Calculated with SG4 in VASP 6.6.1: maximum zone-centre phonon frequency without LO shift and mean nearest-neighbour distance for 11 crystals of four elements.

| crystal | max. phonon at Γ, no LO shift (cm⁻¹) | mean nearest-neighbour distance (Å) |
|---|---|---|
| AlTlAsP (R3m) | 412.08 | 2.44 |
| CuAgPdSn (Pmmm) | 189.43 | 2.76 |
| Ga3CuP2Te2 (P-4m2) | 340.51 | 2.43 |
| Ga3CuP2S2 (P-4m2) | 384.08 | 2.31 |
| Al4GaAs3N2 (I-4m2) | 512.82 | 2.21 |
| ZnCdSeS (Pmm2) | 270.12 | 2.42 |
| Al4GaAs3P2 (I-4m2) | 428.53 | 2.41 |
| InCdAsTe (R3m) | 203.86 | 2.67 |
| CuAgAuSn (Pmmm) | 168.51 | 2.86 |
| ZnCu2GeSe4 (I-42m) | 263.56 | 2.39 |
| Ga3CuP2Se2 (P-4m2) | 364.84 | 2.36 |

Mean nearest-neighbour distance tends to be smaller where maximum zone-centre phonon frequency without LO shift is higher. AlTlAsP and ZnCu2GeSe4 go against this: AlTlAsP has the higher maximum zone-centre phonon frequency without LO shift (412.08 cm⁻¹ against 263.56 cm⁻¹) but the larger mean nearest-neighbour distance (2.44 Å against 2.39 Å). Of all entries, CuAgAuSn has the largest mean nearest-neighbour distance, 2.86 Å, and Al4GaAs3N2 the smallest mean nearest-neighbour distance, 2.21 Å. Replacing one element by the next of its group, going down, raises mean nearest-neighbour distance each time: Ga3CuP2S2 2.31 Å, Ga3CuP2Se2 2.36 Å, Ga3CuP2Te2 2.43 Å. These results do not tell whether every crystal here can be made, and some exist only on paper.